### Computed surface energy, band gap and electron affinity for films that contain fluorine

For 9 films that contain fluorine, I calculated the surface energy, band gap and electron affinity with PBE as implemented in VASP 6.6.1. The results are collected in the following table.

```
crystal         crystal structure    film  surface energy (J/m²)  band gap (eV)  electron affinity (eV)
RbKGeF6(11-20)               P3m1   8.8 Å                  0.303           5.26                   2.695
AlFeF5(100)                  Immm   3.6 Å                  0.393           0.58                   4.970
MgF2(001)                  rutile   4.6 Å                  1.043           5.57                   1.997
Na2BrF(110)                P4/mmm  11.2 Å                 −0.068           4.43                   2.084
CaClF(11-20)             P6_3/mmc   3.9 Å                  0.287           5.43                   2.637
SrPbF4(11-20)                R-3m   4.2 Å                  0.299           5.18                   1.552
RbAlF4(100)                P4/mbm  10.4 Å                  0.351           5.96                   1.426
AgHF2(10-10)                 R-3m   7.8 Å                  0.276           0.66                   5.434
Cs2ScInF6(110)              Fm-3m  10.0 Å                  0.172           3.00                   2.275
```

The electron affinity and the band gap mostly move in opposite directions in this table: a larger electron affinity usually goes with a smaller band gap. The tendency does not hold for RbKGeF6(11-20) and Na2BrF(110). The electron affinity of RbKGeF6(11-20) is larger (2.695 eV, against 2.084 eV for Na2BrF(110)). Its band gap is larger (5.26 eV, against 4.43 eV). Of the crystals in the table, AgHF2(10-10) has the largest electron affinity (5.434 eV) and RbAlF4(100) the smallest (1.426 eV).